The table below lists 13 crystals of the CsCl type that contain silicon. For each crystal it gives the lattice parameter a and density. All values were calculated with MACE-MPA-0 in MACE 0.3.16.

| crystal | a (Å) | density (g/cm³) |
|---|---|---|
| ZrSi | 3.333 | 5.35 |
| SiSn | 3.498 | 5.70 |
| NiSi | 2.813 | 6.47 |
| MnSi | 2.771 | 6.48 |
| FeSi | 2.729 | 6.85 |
| CoSi | 2.751 | 6.94 |
| RuSi | 2.933 | 8.50 |
| ThSi | 3.642 | 8.94 |
| HfSi | 3.312 | 9.45 |
| TaSi | 3.177 | 10.83 |
| PtSi | 3.070 | 12.80 |
| IrSi | 2.983 | 13.78 |
| OsSi | 2.951 | 14.11 |

Let us start with the density. OsSi has the highest density in the table, at 14.11 g/cm³. ZrSi has the lowest, at 5.35 g/cm³. The density and the lattice parameter a do not follow each other in any clear way. Knowing one does not tell you the other in this table.